# Calculated band gaps for a set of crystals of space group C2/c

For 10 crystals of space group C2/c, the band gaps listed in the table are results of calculations carried out with GPAW at the PBEsol level. All crystals were first relaxed at the PBE level, and these structures were then used throughout. The mean atomic mass requires no calculation, since it is fixed by the formula of each crystal.

| crystal | mean atomic mass (u) | band gap (eV) |
|---|---|---|
| Co4B3 | 38.3 | 0.00 |
| TiSiGe | 49.5 | 0.00 |
| ZrTaNbN3 | 67.9 | 0.00 |
| Cd2P3Cl | 58.9 | 1.08 |
| V2O5 | 26.0 | 1.27 |
| ZnGeO3 | 37.2 | 2.09 |
| Mg3ZnO4 | 25.3 | 3.02 |
| Li6Hf2O7 | 34.0 | 4.32 |
| Li2CO3 | 12.3 | 5.03 |
| HfSi2O6 | 36.7 | 5.47 |

For the 6 crystals that contain oxygen, the mean band gap comes to 3.53 eV, and for the remaining crystals to 0.27 eV. Taken together, the entries show the mean atomic mass falling as the band gap grows in most cases, so that a larger band gap mostly goes with a lower mean atomic mass. A counterexample is provided by HfSi2O6, whose band gap is larger than that of Mg3ZnO4 (5.47 eV against 3.02 eV) while its mean atomic mass is higher (36.7 u against 25.3 u).

Calculations with PBEsol usually underestimate band gaps relative to measurement.